Below are 15 crystals that contain cadmium. For each, the table gives minimum optical phonon frequency, mean nearest-neighbour distance and longitudinal speed of sound, calculated with PBEsol in the unnamed plane-wave code.

```
crystal             min. optical phonon at Γ (cm⁻¹)  mean nearest-neighbour distance (Å)  longitudinal speed of sound (km/s)
ZnCdO2 (P4/mmm)                              -96.95                               2.2529                                 5.5
Mg2CdHgTe4 (P3m1)                             20.89                               2.7988                                 3.2
Zn2CdHgSe4 (R3m)                              23.07                               2.5075                                 3.6
Cd5Se4S (R3m)                                 24.31                               2.5982                                 3.7
MgCdHg3S5 (Imm2)                              24.48                               2.5086                                 3.7
Zn3CdTe2Se2 (P3m1)                            27.28                               2.5355                                 3.7
CdWN2 (P6_3/mmc)                              29.95                               2.1896                                 5.1
GaCd2AgSe4 (I-42m)                            32.80                               2.4990                                 3.7
Cd3TeSeS (Imm2)                               34.15                               2.6206                                 3.6
MgCd3Se2S2 (Cmm2)                             45.05                               2.5149                                 4.0
CdCu2PbTeS3 (Cm)                              52.26                               2.3803                                 3.8
CdCu2SiSeS3 (Cm)                              53.76                               2.2464                                 5.0
LaCd2Ru2B (P4/mmm)                            61.61                               2.4515                                 5.0
Hf3CdN4 (Pm-3m)                              107.67                               2.2744                                 6.0
Ti3CdN (Pm-3m)                               166.07                               2.2388                                 6.7
```

In most cases, the mean nearest-neighbour distance is smaller when the longitudinal speed of sound is higher. This is a tendency, not a law. One exception is Cd5Se4S compared with Zn2CdHgSe4. The longitudinal speed of sound of Cd5Se4S is higher (3.7 km/s against 3.6 km/s). Its mean nearest-neighbour distance, 2.5982 Å, is still larger than the 2.5075 Å of Zn2CdHgSe4.

Compare the two ends. Ti3CdN shows the highest longitudinal speed of sound, 6.7 km/s. Mg2CdHgTe4 shows the lowest longitudinal speed of sound, 3.2 km/s. Group the crystals by whether they contain nitrogen. There are 3 that do, with a mean longitudinal speed of sound of 5.9 km/s. The others have a mean of 4.0 km/s.

Look at the signs in this table. A negative frequency here stands for an imaginary one. Imaginary frequencies mean the structure is not stable in this form. These results say nothing about whether the crystals can all be made. Some are known only on paper.